### Calculated change in volume per atom, distance to the site's neighbours and density of states near the Fermi level of point defects in crystals that contain antimony

The following table gives change in volume per atom, distance to the site's neighbours and density of states near the Fermi level for 14 point defects in crystals that contain antimony. The values were obtained from r2SCAN calculations performed with VASP.

```
crystal         crystal structure                      defect  change in volume (%)  mean distance to neighbours (Å)  DOS within 0.4 eV of the Fermi level (states/eV per atom)
SrCuSb                   P6_3/mmc                    12.5% Lu                  -2.9                             3.30                                                        0.3
Cd6SnSb                    P4/mmm                    8.33% Pb                   3.0                             3.27                                                        0.4
Hf6NiSb2                    P-62m                      25% Bi                   1.0                             3.01                                                        0.6
Sb                           R-3m  In-doped, cell of 32 atoms                  -0.8                             2.94                                                        0.2
AuSb2                        Pa-3                    6.25% Bi                   0.5                             2.89                                                        0.4
PtSb2                        Pa-3                    6.25% Bi                   0.8                             2.79                                                        0.1
Ti3Sb                       Pm-3n   P-doped, cell of 32 atoms                  -1.9                             2.74                                                        1.3
NiCuSb2                     P-3m1                      25% Al                   4.2                             2.72                                                        0.4
Ti2SbP                   P6_3/mmc  Ge-doped, cell of 32 atoms                  -1.1                             2.71                                                        0.5
SrCu2Sb2                   P4/nmm                      25% Cd                   0.1                             2.67                                                        0.4
Ga5Sb3As2                     R3m                    6.67% Ge                   1.0                             2.62                                                        0.2
Al2GaIn3Sb3As3                 Cm                    11.1% Ge                  -0.6                             2.60                                                        0.1
Al2In2Sb3P                    R3m  Ge-doped, cell of 32 atoms                   0.2                             2.58                                                        0.1
Cu3SbS4                     I-42m  Pd-doped, cell of 32 atoms                   0.9                             2.36                                                        0.3
```

The change in volume per atom ranges from -2.9 % for SrCuSb with 12.5% Lu to 4.2 % for NiCuSb2 with 25% Al. For these crystals, change in volume per atom and distance to the site's neighbours vary largely independently of one another.